# Computed formation energy and minimum direct gap of crystals that contain copper

The table lists 14 crystals that contain copper with their formation energy and minimum direct gap, calculated with PBEsol in VASP 6.6.1.

| crystal | structure | formation energy (eV/atom) | minimum direct gap (eV) |
|---|---|---|---|
| KLi2CuO2 | I4mm | −1.34 | 3.051 |
| Cs2YCuCl6 | Fm-3m | −1.87 | 2.681 |
| BaCu4PbO4 | I-4m2 | −1.01 | 1.585 |
| K2CuPCl6 | Fm-3m | −1.13 | 1.505 |
| Ga2CuAuO4 | P-6m2 | −1.33 | 1.378 |
| Cu5PS4Cl2 | Amm2 | −0.34 | 1.288 |
| CuCl | P4/nmm | −0.39 | 1.038 |
| CsTiCuN2 | P-4m2 | −0.63 | 1.004 |
| GaCu2BiSe4 | I-4 | −0.27 | 0.989 |
| MgCu2SiSe4 | Pmn2_1 | −0.52 | 0.873 |
| TiZnCu2S4 | I-42m | −0.76 | 0.812 |
| Cu3AgO2 | R-3m | −0.35 | 0.779 |
| Cu5Br2Cl3 | Immm | −0.23 | 0.398 |
| NbCuS3 | R3c | −0.61 | 0.284 |

The largest minimum direct gap belongs to KLi2CuO2, at 3.051 eV. The smallest belongs to NbCuS3, at 0.284 eV. Crystals with a higher formation energy mostly have a smaller minimum direct gap. Cu5PS4Cl2 and TiZnCu2S4 go against this tendency: Cu5PS4Cl2 has the higher formation energy (−0.34 eV/atom against −0.76 eV/atom), yet its minimum direct gap, 1.288 eV, is larger than that of TiZnCu2S4, 0.812 eV. GaCu2BiSe4 and NbCuS3 also do not follow the rule. Judged by formation energy, GaCu2BiSe4 ranks above NbCuS3 (−0.27 eV/atom against −0.61 eV/atom), whereas its minimum direct gap is larger than that of NbCuS3, at 0.989 eV compared with 0.284 eV. With formation energies of −1.34 eV/atom and −1.33 eV/atom, KLi2CuO2 and Ga2CuAuO4 are almost equal in this respect. Their minimum direct gaps, 3.051 eV and 1.378 eV, are not.

Whether every crystal listed here can actually be made is not settled by these calculations, and some are purely hypothetical.